## Calculated Fermi velocities of crystals of space group Immm

We calculated the Fermi velocities of 8 crystals of space group Immm with PW91 in FLEUR MaX-R8.1. The results are collected in the table below. The structures used here are not relaxed with the same method. They were relaxed earlier with PBEsol. The mean atomic mass in the table is not a result of the calculations. It follows directly from the chemical formula.

| crystal | mean atomic mass (u) | mean Fermi velocity (×10⁵ m/s) |
|---|---|---|
| AlCo2Ir | 84.27 | 2.39 |
| NiCu2 | 61.93 | 4.79 |
| Al2Cu | 39.17 | 10.88 |
| VNi2 | 56.11 | 3.52 |
| MnFe2Co | 56.39 | 3.00 |
| TiVSi2 | 38.74 | 4.12 |
| InCd3 | 113.01 | 12.34 |
| Co2Pd | 74.76 | 2.88 |

The mean atomic mass does not follow the Fermi velocity in any clear way for these crystals.